Each row is one of 7 crystals of three elements, and the columns give its shear modulus, elastic constant C44 and density as calculated with PBE using the unnamed plane-wave code. With PBE, volumes are usually a little larger than measured, which makes the densities a little too low.

| crystal | shear modulus (GPa) | C44 (GPa) | density (g/cm³) |
|---|---|---|---|
| SrPbCl4 (R-3m) | 12.07 | 18.0 | 4.135 |
| LaAl3Pt (I4mm) | 43.90 | 47.6 | 6.683 |
| Al3GaS6 (R3) | 46.04 | 38.4 | 3.194 |
| Sc3GaO6 (R-3) | 73.45 | 63.7 | 4.175 |
| AlGa3O6 (R3) | 97.92 | 81.0 | 5.674 |
| VCoSi (half-Heusler) | 105.64 | 112.5 | 5.759 |
| WMo3N4 (P-3m1) | 212.57 | 209.0 | 10.816 |

Crystals with a higher elastic constant C44 mostly have a higher density as well. An exception is AlGa3O6: its elastic constant C44 is higher than that of LaAl3Pt (81.0 GPa against 47.6 GPa), yet its density is lower (5.674 g/cm³ against 6.683 g/cm³). Among these crystals, Al3GaS6 has the lowest density (3.194 g/cm³) and WMo3N4 the highest (10.816 g/cm³). Mean density: 4.348 g/cm³ for the 3 crystals that contain gallium, 6.848 g/cm³ for all others.